The table contains 8 point defects in crystals that contain gallium. For each crystal it shows the distance to the site's neighbours and change in volume per atom, calculated with GFN1-xTB in tblite.

```
crystal      crystal structure                                                                defect  mean distance to neighbours (Å)  change in volume (%)
GaAs               zinc blende                                             C-doped, cell of 32 atoms                           2.1330                 −4.17
Al3Ga4P7                   R3m                                                                25% Si                           2.3392                 −0.90
Al3Ga3As4P2               P3m1                                                              16.7% Si                           2.3587                 −0.16
Ga3InAs4                 P-43m                                            Zn-doped, cell of 32 atoms                           2.5420                  0.28
GaN                     Cmc2_1  O-doped, +1.5% biaxial strain in the (11-20) plane, cell of 32 atoms                           2.1124                  1.46
Al4Ga2As5P                P3m1                                                                25% Hg                           2.6659                  1.55
AlGaAsP                   Pmm2                                            Hg-doped, cell of 32 atoms                           2.6632                  1.64
Al2GaInP4                P-4m2                                                              6.25% Bi                           2.6275                  3.23
```

As a rule of thumb for this table, the larger the change in volume per atom, the larger the distance to the site's neighbours. Not every pair of crystals follows it. Compare O-doped GaN and Al3Ga4P7 with 25% Si. O-doped GaN has the larger change in volume per atom, 1.46 % against −0.90 %. Its distance to the site's neighbours, however, is smaller: 2.1124 Å against 2.3392 Å. The tendency also fails for Al2GaInP4 with 6.25% Bi and Al4Ga2As5P with 25% Hg. Al2GaInP4 with 6.25% Bi has the larger change in volume per atom of the two (3.23 % and 1.55 %), yet the distance to the site's neighbours of Al2GaInP4 with 6.25% Bi, 2.6275 Å, is smaller than the 2.6659 Å of Al4Ga2As5P with 25% Hg. Among these crystals, the distance to the site's neighbours ranges from 2.1124 Å for O-doped GaN to 2.6659 Å for Al4Ga2As5P with 25% Hg.